For 8 point defects in crystals that contain aluminium I computed the gap between filled and empty levels and defect formation energy with r2SCAN in VASP, and the results are collected in the table below.

```
crystal     crystal structure                                             defect  gap between filled and empty levels (eV)  defect formation energy (eV)
AlInAs2                Pmn2_1                Al-on-In antisite, cell of 32 atoms                                     1.230                        −0.447
GaAl3As4                 Amm2                Al-on-Ga antisite, cell of 64 atoms                                     1.615                        −0.366
AlGaSbAs                  R3m                Al-on-Ga antisite, cell of 28 atoms                                     0.848                        −0.094
Al2Ga4As5N                 Pm  As-on-Ga antisite (site 1 of 4), cell of 24 atoms                                     0.000                         1.982
GaAlAs2                  P3m1  Ga-on-As antisite (site 6 of 8), cell of 48 atoms                                     0.000                         2.649
Al5Ga3AsP7                R3m                  Ga interstitial, cell of 49 atoms                                     0.000                         3.776
AlAs              zinc blende                As-on-Al antisite, cell of 54 atoms                                     0.439                         3.929
Al6InSb7                  R3m         Sb vacancy (site 1 of 7), cell of 41 atoms                                     0.000                         3.963
```

There is a general tendency for the defect formation energy to be lower where the gap between filled and empty levels is larger, with some exceptions. One pair that goes against the trend is the As-on-Al antisite in AlAs and the As-on-Ga antisite in Al2Ga4As5N. The gap between filled and empty levels is 0.439 eV for the As-on-Al antisite in AlAs and 0.000 eV for the As-on-Ga antisite in Al2Ga4As5N, while the defect formation energy is 3.929 eV and 1.982 eV, so the defect formation energy of the As-on-Al antisite in AlAs is higher despite its larger gap between filled and empty levels. The Sb vacancy in Al6InSb7 has the highest defect formation energy in the table at 3.963 eV, while the Al-on-In antisite in AlInAs2 has the lowest at −0.447 eV. Each defect is neutral, and its energy is computed for atoms exchanged with the pure elements.